The table lists work function and mean nearest-neighbour distance for 9 films with (10-10) faces. All values were calculated with PBEsol in SIESTA.

| crystal | crystal structure | film | work function (eV) | mean nearest-neighbour distance (Å) |
|---|---|---|---|---|
| CrAg2O2(10-10) | P-3m1 | 10.1 Å | 4.389 | 2.04 |
| Ge3Sn3F2(10-10) | – | 11 Å, H-capped, F at the surface | 6.583 | 2.23 |
| CoCuSn2(10-10) | P-3m1 | 3.4 Å | 4.316 | 2.52 |
| Mg2Zn3(10-10) | – | 11 Å, Mg at the surface | 3.557 | 2.59 |
| CuAuSn2(10-10) | P-3m1 | 7.3 Å | 4.170 | 2.64 |
| Li2MgAu2Sn(10-10) | – | 8 Å, Mg at the surface | 3.518 | 2.77 |
| GeSn(10-10) | NiAs type | 10.0 Å | 4.019 | 2.82 |
| Hf(10-10) | – | 11 Å, Hf at the surface | 3.512 | 3.06 |
| Sc(10-10) | hcp | 11.4 Å | 2.629 | 3.11 |

As a rule, where the work function is larger, the mean nearest-neighbour distance is smaller. Ge3Sn3F2(10-10) and CrAg2O2(10-10) go against this. Ge3Sn3F2(10-10) has the larger work function (6.583 eV against 4.389 eV), yet its mean nearest-neighbour distance is larger: 2.23 Å against 2.04 Å. Sc(10-10) has the largest mean nearest-neighbour distance in the table, 3.11 Å. CrAg2O2(10-10) has the smallest, 2.04 Å. Similar work function does not mean similar mean nearest-neighbour distance. For CrAg2O2(10-10) and CoCuSn2(10-10), the work function is 4.389 eV and 4.316 eV, the mean nearest-neighbour distance 2.04 Å and 2.52 Å.